Minimum direct gaps of crystals that contain calcium

Below are 10 crystals that contain calcium with their minimum direct gaps. The values come from calculations with G0W0@HSE06, run in VASP. Relaxation of the structures was done earlier, with r2SCAN. Note on the mean atomic mass: it is taken from the formula. It was not calculated.

```
crystal             mean atomic mass (u)  minimum direct gap (eV)
CaO (rock salt)                    28.04                    7.121
BaCaHf2O6 (P4/mmm)                 63.04                    5.983
Ca3ZrHfO7 (I4mm)                   41.83                    5.866
Ca3HfSnO7 (I4mm)                   44.12                    5.836
BaCaZr2O6 (P4/mmm)                 45.59                    5.440
CaTiO3 (R3c)                       27.19                    5.090
Ca3HfTiO7 (I4mm)                   38.22                    4.375
BaCaSn2O6 (P4/mmm)                 51.08                    3.690
BaCaTi2O6 (P4/mmm)                 36.91                    3.670
CaZrN2 (R-3m)                      39.83                    2.233
```

The minimum direct gap ranges from 2.233 eV for CaZrN2 to 7.121 eV for CaO. No clear tendency connects the minimum direct gap with the mean atomic mass in these crystals.